## Results for elemental crystals: product of resistivity and mean free path, mean nearest-neighbour distance, density and Drude plasma energy

The table below gives the product of resistivity and mean free path, mean nearest-neighbour distance, density and Drude plasma energy of 12 elemental crystals, all calculated with LAK in VASP.

\begin{tabular}{lrrrrr}
\hline
crystal & structure & resistivity × mean free path (×10⁻¹⁶ Ω m²) & mean nearest-neighbour distance (Å) & density (g/cm³) & Drude plasma energy (eV) \\
\hline
Al & fcc & 5.467 & 2.82 & 2.832 & 12.33 \\
Si & I4\_1/amd & 6.641 & 2.46 & 3.121 & 10.63 \\
Ir & fcc & 3.838 & 2.74 & 21.830 & 10.47 \\
Ru & fcc & 3.597 & 2.71 & 11.872 & 10.37 \\
Re & fcc & 4.949 & 2.77 & 20.584 & 9.28 \\
Ir & hcp & 3.944 & 2.74 & 21.706 & 9.21 \\
Ru & hcp & 4.751 & 2.68 & 11.933 & 8.63 \\
Sn & I4\_1/amd & 9.132 & 3.12 & 6.569 & 8.62 \\
Mo & bcc & 6.878 & 2.77 & 9.758 & 8.11 \\
Li & fcc & 9.589 & 3.09 & 0.550 & 7.02 \\
Cr & bcc & 6.950 & 2.48 & 7.359 & 6.56 \\
K & bcc & 22.210 & 4.57 & 0.884 & 4.38 \\
\hline
\end{tabular}

Broadly, the higher the Drude plasma energy, the smaller the product of resistivity and mean free path, though the rule is not strict. Si has a higher Drude plasma energy than Ir (hcp) (10.63 eV against 9.21 eV), but its product of resistivity and mean free path, 6.641 ×10⁻¹⁶ Ω m², is larger than that of Ir (hcp), 3.944 ×10⁻¹⁶ Ω m². There's a further case with Al and Ru (fcc). Of the two, Al has the higher Drude plasma energy, 12.33 eV compared with 10.37 eV, but its product of resistivity and mean free path of 5.467 ×10⁻¹⁶ Ω m² is larger than the 3.597 ×10⁻¹⁶ Ω m² of Ru (fcc). Al has the highest Drude plasma energy in the table, at 12.33 eV, and K the lowest, at 4.38 eV.